For 11 crystals that contain silver we calculated the volume per atom and density with PBE+D3(BJ) in VASP, and the results are in the table below.

| crystal | volume per atom (Å³) | density (g/cm³) |
|---|---|---|
| LaAl3Ag (Cmcm) | 20.39 | 5.34 |
| AgI (wurtzite) | 34.29 | 5.68 |
| AgI (zinc blende) | 34.26 | 5.69 |
| AgInTe2 (I-42d) | 33.46 | 5.93 |
| AgI2 (CdI2 type) | 30.67 | 6.53 |
| AgBr (rock salt) | 23.50 | 6.63 |
| Mn3AgN (Pm-3m) | 12.35 | 7.71 |
| LaAgSb2 (P4/nmm) | 25.59 | 7.95 |
| CdAg (CsCl type) | 18.47 | 9.90 |
| Ag3Au (Cu3Au type) | 16.91 | 12.78 |
| AgAu3 (Cu3Au type) | 17.10 | 16.96 |

On the whole, the density and the volume per atom move in opposite directions: a higher density tends to come with a smaller volume per atom. The trend breaks for AgInTe2 and LaAl3Ag. AgInTe2 has a density of 5.93 g/cm³ and LaAl3Ag one of 5.34 g/cm³, yet the volume per atom is 33.46 Å³ for AgInTe2 and 20.39 Å³ for LaAl3Ag, so larger for AgInTe2. The mean atomic mass explains this one. It is 119.47 u for AgInTe2 and 65.55 u for LaAl3Ag, and that difference outweighs the larger volume per atom of AgInTe2, so AgInTe2 ends up denser.